Table of formation energy and minimum direct gap for crystals of space group C2/m

r2SCAN+rVV10 calculations in VASP 6.6.1 supplied the formation energy and minimum direct gap of the 15 crystals of space group C2/m in the following table.

| crystal | formation energy (eV/atom) | minimum direct gap (eV) |
|---|---|---|
| Ge2OF2 | −1.860 | 3.63 |
| AlB2N3 | −1.117 | 3.42 |
| GaB2N3 | −0.822 | 2.86 |
| Sn2OF2 | −2.055 | 2.70 |
| Mg3Bi2S2Cl8 | −1.418 | 2.33 |
| PdGeS3 | −0.493 | 1.68 |
| ZrPtS4 | −1.082 | 0.99 |
| Zr2HfSnSe8 | −1.260 | 0.88 |
| ZrSnS4 | −1.155 | 0.87 |
| GeSnBi4Te8 | −0.231 | 0.75 |
| CoBiS3 | −0.393 | 0.62 |
| InBN2 | −0.184 | 0.44 |
| Sb2As4Te8S | −0.029 | 0.42 |
| PdGeTe3 | −0.157 | 0.28 |
| PdH12N6O4 | −0.379 | 0.26 |

The formation energy and the minimum direct gap broadly run against each other: crystals whose formation energy is higher mostly have a smaller minimum direct gap. A departure from this is found for GaB2N3 and Zr2HfSnSe8. Although the formation energy of GaB2N3 is higher (−0.822 eV/atom versus −1.260 eV/atom), its minimum direct gap is larger (2.86 eV versus 0.88 eV). Averaged over the 3 crystals that contain tellurium, the formation energy is −0.139 eV/atom, against −1.018 eV/atom for the others.